This entry collects calculated values of the volume per atom and Fermi velocity for 6 crystals of two elements. All calculations were carried out in CP2K at the PBE level.

\begin{tabular}{lrrr}
\hline
crystal & structure & volume per atom (Å³) & mean Fermi velocity (×10⁵ m/s) \\
\hline
InAs & NiAs type & 24.323 & 7.46 \\
ReW2 & Fmmm & 15.652 & 6.72 \\
TiMo2 & Fmmm & 16.012 & 4.53 \\
NbMn & R-3m & 15.091 & 4.49 \\
TiAl3 & Cmmm & 16.249 & 4.48 \\
NbAl2 & P6/mmm & 16.462 & 4.22 \\
\hline
\end{tabular}

Of all entries, the Fermi velocity is highest for InAs and lowest for NbAl2, the values being 7.46 ×10⁵ m/s and 4.22 ×10⁵ m/s respectively. No consistent relation between the volume per atom and the Fermi velocity can be seen in these data.